The following table summarises the minimum direct gap and effective electron mass of 17 crystals of three elements, each calculated with optB88-vdW as implemented in CP2K 2026.2. The geometries entering these calculations come from a prior relaxation with r2SCAN.

```
crystal             minimum direct gap (eV)  electron mass (mₑ)
Ga3In2P5 (R3m)                         0.70                0.08
Al5GaSb6 (Cm)                          0.90                0.10
Al5GaAs6 (Cm)                          1.51                0.12
Cu4I3Cl (P-43m)                        0.97                0.17
HfSnS4 (Imma)                          0.41                0.19
HfSn3O8 (I-42m)                        2.01                0.23
CaCu2O2 (I4_1/amd)                     1.53                0.24
AlGa2N3 (Immm)                         1.32                0.28
Sc5InN6 (C2/m)                         0.60                0.31
Mg4Zn3O7 (R-3m)                        2.07                0.34
Al3In2P5 (R3m)                         1.51                0.36
NaSbO3 (Cmcm)                          1.09                0.46
Sc4InN5 (I4/m)                         1.49                0.55
HfSiO4 (Fmmm)                          4.11                0.75
HfGeO4 (I4_1/a)                        4.55                0.75
K3Sb2Cl9 (P321)                        2.67                0.97
BaTeF6 (Fdd2)                          5.29                3.67
```

Looking down the table, one sees that the effective electron mass mostly follows the minimum direct gap: crystals with a larger minimum direct gap usually have a larger effective electron mass. A comparison of Al5GaAs6 with Sc5InN6 runs against this tendency: Al5GaAs6 has a larger minimum direct gap (1.51 eV against 0.60 eV), and yet its effective electron mass, 0.12 mₑ, is smaller than the 0.31 mₑ of Sc5InN6. The largest effective electron mass in the table belongs to BaTeF6, with 3.67 mₑ, and the smallest effective electron mass to Ga3In2P5, with 0.08 mₑ.